The table lists density and mean nearest-neighbour distance for 11 crystals of space group Cm. All values were calculated with PBE+D3(BJ) in VASP.

```
crystal,density (g/cm³),mean nearest-neighbour distance (Å)
In3Sb3Te8Se,6.6,2.93
SnSeS,5.3,2.62
Sb6Te8Se,6.6,2.99
Ti2W2SeS7,5.9,2.41
W4Te3Se5,9.7,2.58
Si6GeSn5,4.1,2.46
HfNbSn2Se8,6.4,2.65
Sn4TeSe6S,5.9,2.72
ZnBe2CdSe4,5.1,2.30
In2Sb2Te5Se,6.6,2.89
Se3S5,3.8,2.20
```

Density and mean nearest-neighbour distance tend to rise together. Where the density is higher, the mean nearest-neighbour distance is mostly larger. Compare W4Te3Se5 with Sn4TeSe6S. W4Te3Se5 has the higher density (9.7 g/cm³ against 5.9 g/cm³), but its mean nearest-neighbour distance is smaller (2.58 Å against 2.72 Å). Mean nearest-neighbour distance ranges from 2.20 Å for Se3S5 to 2.99 Å for Sb6Te8Se.